Below are 10 crystals of space group P4/mmm that contain bismuth with their volume per atom and density of states near the Fermi level, as calculated in GPAW with r2SCAN. Unlike the other columns, the mean atomic mass needs no calculation beyond the formula.

```
crystal,volume per atom (Å³),mean atomic mass (u),DOS within 0.2 eV of the Fermi level (states/eV per atom)
InTl2Bi3,31.29,192,0.45
CaPbBi2,30.65,166,0.52
BiSb,32.07,165,0.55
BaPd2Bi2,27.92,154,0.43
GaInBi2,27.32,151,0.49
CaSnBi2,29.57,144,0.50
NaBiTe2,31.72,122,0.16
CsZn4Bi2As,27.38,111,0.14
LiBi,24.02,108,0.32
RbRu2BiO6,12.20,59,0.40
```

On the whole, the mean atomic mass and the volume per atom go up together: a higher mean atomic mass tends to come with a larger volume per atom. BaPd2Bi2 and NaBiTe2 do not follow this. The mean atomic mass of BaPd2Bi2 is higher (154 u versus 122 u), but its volume per atom of 27.92 Å³ is smaller than the 31.72 Å³ of NaBiTe2. BiSb comes out with the largest volume per atom, at 32.07 Å³, while RbRu2BiO6 has the smallest volume per atom, at 12.20 Å³.